### Table of maximum zone-centre phonon frequency without LO shift and density for crystals of space group R-3m

For 17 crystals of space group R-3m, the maximum zone-centre phonon frequency without LO shift and density were calculated with MACE-MPA-0+D3(BJ), using MACE 0.3.16, and are listed below. The mean atomic mass follows from the chemical formula and is not a result of the calculations.

\begin{tabular}{lrrr}
\hline
crystal & max. phonon at Γ, no LO shift (cm⁻¹) & mean atomic mass (u) & density (g/cm³) \\
\hline
NaN3 & 2214.1 & 16.25 & 1.75 \\
Li7Cu2N3 & 875.2 & 18.14 & 2.87 \\
Li7Ag2N3 & 743.8 & 25.53 & 3.74 \\
Mg4Zn3O7 & 575.6 & 28.95 & 5.00 \\
YScAl2N4 & 688.6 & 30.48 & 4.85 \\
Si5PbN8 & 854.2 & 32.83 & 5.79 \\
Y3Sc4N7 & 626.3 & 38.90 & 5.11 \\
Li7Au2N3 & 771.8 & 40.38 & 5.98 \\
LiAgCl2 & 290.6 & 46.43 & 4.15 \\
LiInS2 & 306.1 & 46.47 & 4.26 \\
Cu3AgO2 & 607.2 & 55.08 & 6.57 \\
CuInS2 & 440.0 & 60.62 & 4.49 \\
CdCl2 & 228.5 & 61.10 & 4.10 \\
ZrHf3O8 & 661.4 & 62.89 & 9.62 \\
Sb2Se3 & 207.1 & 96.09 & 6.11 \\
Sb2Te3 & 173.9 & 125.26 & 6.60 \\
CsLaTe2 & 136.3 & 131.75 & 5.14 \\
\hline
\end{tabular}

As a tendency, the crystals with the higher maximum zone-centre phonon frequencies without LO shift have the lower mean atomic masses. The tendency does not hold for ZrHf3O8 compared with LiAgCl2. Although the maximum zone-centre phonon frequency without LO shift of ZrHf3O8 is higher, at 661.4 cm⁻¹ against 290.6 cm⁻¹, its mean atomic mass of 62.89 u is higher than the 46.43 u of LiAgCl2.